### Density, elastic constant C11 and Young's modulus of crystals of space group P4/nmm

Below are density, elastic constant C11 and Young's modulus of 11 crystals of space group P4/nmm. All values were calculated in VASP 6.6.1 with PBE.

| crystal | density (g/cm³) | C11 (GPa) | Young's modulus (GPa) |
|---|---|---|---|
| NaLaSO | 4.329 | 120 | 66 |
| LaZnPO | 5.696 | 167 | 101 |
| LiBeP | 2.000 | 175 | 105 |
| CoAg | 9.563 | 171 | 117 |
| TaAsO5 | 6.015 | 276 | 155 |
| CoCu | 8.865 | 272 | 182 |
| InAlN2 | 6.417 | 385 | 237 |
| ScInN2 | 6.333 | 347 | 278 |
| TaVN | 11.613 | 497 | 383 |
| TaRuN | 13.479 | 519 | 388 |
| HfTiN2 | 9.796 | 480 | 404 |

HfTiN2 has the highest Young's modulus (404 GPa), NaLaSO the lowest Young's modulus (66 GPa). A higher Young's modulus tends to go with a higher elastic constant C11, with some exceptions. Compared with LiBeP, CoAg has the higher Young's modulus (117 GPa against 105 GPa), yet its elastic constant C11 of 171 GPa is lower than the 175 GPa of LiBeP. Mean Young's modulus: 338 GPa for the 5 crystals that contain nitrogen, 121 GPa for the rest.